A table of crystals that contain lead with their density and volume per atom

The table covers 9 crystals that contain lead. Its columns give the density and volume per atom, computed with PBE in VASP. One column is different: the mean atomic mass is taken from the formula, not from the calculations.

\begin{tabular}{lrrr}
\hline
crystal & mean atomic mass (u) & density (g/cm³) & volume per atom (Å³) \\
\hline
K4CuPb (P-43m) & 71.19 & 1.65 & 71.53 \\
SiPbS3 (P4mm) & 66.29 & 3.86 & 28.49 \\
Pb2As (antifluorite) & 163.11 & 8.44 & 32.11 \\
PbSb3 (P6\_3/mmc) & 143.12 & 8.24 & 28.83 \\
PbO3 (Cu3Au type) & 63.80 & 9.29 & 11.40 \\
Sn2Pb (P6/mmm) & 148.21 & 8.23 & 29.91 \\
TaPbO4 (F-43m) & 75.36 & 10.74 & 11.65 \\
Sc2Pb (P6/mmm) & 99.04 & 6.81 & 24.14 \\
PbO2 (P4\_2/nmc) & 79.73 & 9.66 & 13.70 \\
\hline
\end{tabular}

Compare the volume per atom with the density. In most cases the crystal whose volume per atom is larger has the lower density. Pb2As and SiPbS3 break the pattern. With 32.11 Å³ against 28.49 Å³, Pb2As has the larger volume per atom. Its density of 8.44 g/cm³ is higher than the 3.86 g/cm³ of SiPbS3.

The atoms of Pb2As take up more room than those of SiPbS3. Even so, Pb2As is denser. Its atoms average 163.11 u, compared with 66.29 u. Since density is mean atomic mass over volume per atom, the heavier atoms explain it fully. The same happens with PbSb3 and Sc2Pb. Of the two, PbSb3 has the larger volume per atom: 28.83 Å³ as against 24.14 Å³. But the density of PbSb3 is higher than that of Sc2Pb, at 8.24 g/cm³ as against 6.81 g/cm³. Why is PbSb3 denser than Sc2Pb, despite more room per atom? Its mean atomic mass is 143.12 u, against 99.04 u. The heavier atoms outweigh the extra volume. Density is simply mass per atom divided by volume per atom. Split the table in two. The 3 crystals that contain oxygen have a mean volume per atom of 12.25 Å³. The others have a mean of 35.84 Å³.

PBE tends to overestimate volumes slightly. This makes the densities slightly too low.